# Maximum atomic spin moment and density of states near the Fermi level across a set of crystals of space group Cmmm that contain ruthenium

Using WC in FLEUR, maximum atomic spin moment and density of states near the Fermi level were calculated for 6 crystals of space group Cmmm that contain ruthenium, and the table gives the results. All structures come from an earlier relaxation with PBE, a different method.

| crystal | max. spin moment of an atom (μB) | DOS within 0.2 eV of the Fermi level (states/eV per atom) |
|---|---|---|
| Fe5Pt2Ru | 2.7 | 1.4 |
| MnRu | 2.8 | 1.4 |
| RuOs | 0.6 | 1.5 |
| Co3Ru | 1.7 | 1.6 |
| CoRu | 1.7 | 1.6 |
| NiRu | 0.0 | 1.8 |

- With 2.8 μB, MnRu has the largest maximum atomic spin moment in the table, while NiRu has the smallest, 0.0 μB.
- The maximum atomic spin moment and the density of states near the Fermi level tend to move in opposite directions: a crystal whose maximum atomic spin moment is larger usually has a lower density of states near the Fermi level.
- Compare Co3Ru with RuOs: Co3Ru has the larger maximum atomic spin moment, 1.7 μB against 0.6 μB, and still its density of states near the Fermi level (1.6 states/eV per atom) is higher than that of RuOs (1.5 states/eV per atom).